Below are 13 crystals of space group Pm with their formation energy and volume per atom. The values come from calculations with PBEsol, run in SIESTA. The mean atomic mass comes from the formula, not from the calculations.

```
crystal       formation energy (eV/atom)  volume per atom (Å³)  mean atomic mass (u)
YAlGa2N4                         −1.1278                  12.7                 38.92
HfTi2VSi8                        −0.5887                  14.2                 45.82
Si5Ge4Sn3C4                       0.3789                  17.0                 52.19
CoNi3Si2Ge2                      −0.4422                  12.4                 54.56
TiPd3Si3Ge                       −0.5156                  15.0                 65.50
Ni2PdPtSi3Ge                     −0.5517                  13.7                 71.97
Ta3Nb3S4O4                       −1.5837                  16.3                 72.41
CdCoSb2S2                        −0.2447                  20.6                 79.83
TiPdPt2Si3Ge                     −0.5783                  15.5                 87.67
PdPt3TeS3                        −0.2759                  20.2                114.43
Cu3Au3Sn2                        −0.0242                  16.6                127.37
HgZnTe2                          −0.0369                  29.7                130.29
Au3Pd3Sn2                        −0.2934                  17.2                143.45
```

The volume per atom ranges from 12.4 Å³ for CoNi3Si2Ge2 to 29.7 Å³ for HgZnTe2. Crystals with a larger volume per atom mostly have a higher mean atomic mass. Si5Ge4Sn3C4 is an exception. Its volume per atom is larger than that of Ni2PdPtSi3Ge (17.0 Å³ against 13.7 Å³). But its mean atomic mass is lower: 52.19 u against 71.97 u. For Ta3Nb3S4O4, the volume per atom is 16.3 Å³ and the mean atomic mass is 72.41 u. For Cu3Au3Sn2, they are 16.6 Å³ and 127.37 u. So the volume per atom matches closely, but the mean atomic mass clearly differs. Mean volume per atom of the 6 crystals that contain silicon: 14.6 Å³. Mean volume per atom of the others: 19.0 Å³.